**Crystals of space group I4mm that contain nitrogen: lattice parameter a, minimum optical phonon frequency, maximum zone-centre phonon frequency without LO shift and density**

Calculations with MACE-MPA-0 in MACE 0.3.16 give the lattice parameter a, minimum optical phonon frequency, maximum zone-centre phonon frequency without LO shift and density of the 10 crystals of space group I4mm that contain nitrogen shown in the table.

| crystal | a (Å) | min. optical phonon at Γ (cm⁻¹) | max. phonon at Γ, no LO shift (cm⁻¹) | density (g/cm³) |
|---|---|---|---|---|
| Nb2VCN2 | 3.08 | 77.0 | 551.17 | 7.27 |
| HfTi2CN2 | 3.10 | 142.2 | 633.13 | 8.21 |
| YSc3GaN5 | 3.28 | -198.2 | 685.08 | 5.02 |
| TiTaNbN3 | 3.09 | 89.7 | 527.90 | 9.63 |
| HfNb2CN2 | 3.16 | 89.4 | 573.13 | 9.84 |
| Sc4AlIn2N7 | 3.21 | -198.7 | 699.65 | 5.47 |
| YSc3Ga3N7 | 3.26 | -291.5 | 724.91 | 5.49 |
| ZrTi3TaN5 | 3.09 | 84.7 | 588.28 | 7.69 |
| Sc4In2BN7 | 3.25 | -586.2 | 1082.20 | 5.27 |
| YSc3AlN5 | 3.25 | -258.2 | 735.08 | 4.51 |

Reading down the maximum zone-centre phonon frequency without LO shift column, the highest value is that of Sc4In2BN7, 1082.20 cm⁻¹, and the lowest value is that of TiTaNbN3, 527.90 cm⁻¹. In general, the higher the minimum optical phonon frequency, the lower the maximum zone-centre phonon frequency without LO shift, although the trend is not strict.

Compare HfTi2CN2 and Nb2VCN2: the minimum optical phonon frequency is 142.2 cm⁻¹ for HfTi2CN2 and 77.0 cm⁻¹ for Nb2VCN2, so HfTi2CN2 has the higher minimum optical phonon frequency. Its maximum zone-centre phonon frequency without LO shift, however, is higher: 633.13 cm⁻¹ against 551.17 cm⁻¹. The 5 crystals that contain scandium have a mean maximum zone-centre phonon frequency without LO shift of 785.38 cm⁻¹. The others have a mean of 574.72 cm⁻¹. A phonon frequency reported as negative in the table is an imaginary frequency. We conclude that the structure cannot be stable in the form considered.